## Numerical results for crystals of two elements: density of states near the Fermi level, formation energy and volume per atom

The following table holds the density of states near the Fermi level, formation energy and volume per atom of 7 crystals of two elements. The values come from calculations in VASP with LAK.

\begin{tabular}{lrrrr}
\hline
crystal & structure & DOS within 0.2 eV of the Fermi level (states/eV per atom) & formation energy (eV/atom) & volume per atom (Å³) \\
\hline
GaAs & NiAs type & 0.41 & 0.105 & 19.91 \\
In2Pd3 & R-3m & 0.39 & -0.390 & 18.77 \\
Ge3C & P-4m2 & 0.04 & 0.576 & 17.86 \\
TiAu & P4/nmm & 0.48 & -0.407 & 17.61 \\
TaRh3 & Cu3Au type & 0.51 & -0.595 & 15.13 \\
Si3C & P3m1 & 0.08 & 0.331 & 15.08 \\
IrRu & WC type & 0.91 & -0.047 & 14.33 \\
\hline
\end{tabular}

- Ordering the crystals by density of states near the Fermi level shows that the formation energy is generally lower where the density of states near the Fermi level is higher.
- IrRu and TiAu depart from this tendency. The density of states near the Fermi level of IrRu is higher (0.91 states/eV per atom against 0.48 states/eV per atom), but its formation energy is higher (−0.047 eV/atom against −0.407 eV/atom).
- The density of states near the Fermi level ranges from 0.04 states/eV per atom for Ge3C to 0.91 states/eV per atom for IrRu.